For 9 films that contain cadmium, I calculated the ionisation energy, band gap and electron affinity with PBEsol+D3, using SIESTA. The values are collected below. These values refer to structures relaxed beforehand with PBE.

\begin{tabular}{lrrrrr}
\hline
crystal & crystal structure & film & ionisation energy (eV) & band gap (eV) & electron affinity (eV) \\
\hline
MgCd2SeS2(11-20) & P3m1 & 8.4 Å & 6.051 & 2.08 & 3.967 \\
SrCdGeTe4(100) & P-42m & 21.0 Å & 5.386 & 0.31 & 5.076 \\
MgCd4Se5(11-20) & R3m & 4.4 Å & 5.887 & 2.29 & 3.593 \\
Mg2ZnCdO4(11-20) & P3m1 & 8.4 Å & 5.414 & 1.47 & 3.942 \\
Cd3Hg2SeS4(11-20) & R3m & 8.5 Å & 5.682 & 1.35 & 4.332 \\
Zn2CdO3(11-20) & P3m1 & 5.1 Å & 5.740 & 1.33 & 4.405 \\
Cd2SiO4(010) & Pbam & 14.6 Å & 5.151 & 0.43 & 4.722 \\
ZnCdO2(11-20) & R3m & 5.1 Å & 5.433 & 1.17 & 4.266 \\
Zn3CdO4(11-20) & P3m1 & 6.7 Å & 5.755 & 1.24 & 4.519 \\
\hline
\end{tabular}

As a rule, though not without exceptions, a larger band gap goes together with a smaller electron affinity in this table. Compare Zn2CdO3(11-20) with ZnCdO2(11-20). The band gap is 1.33 eV for Zn2CdO3(11-20) and 1.17 eV for ZnCdO2(11-20), so it is larger for Zn2CdO3(11-20), yet the electron affinity of Zn2CdO3(11-20), 4.405 eV, is larger than the 4.266 eV of ZnCdO2(11-20). The electron affinity ranges from 3.593 eV for MgCd4Se5(11-20) to 5.076 eV for SrCdGeTe4(100).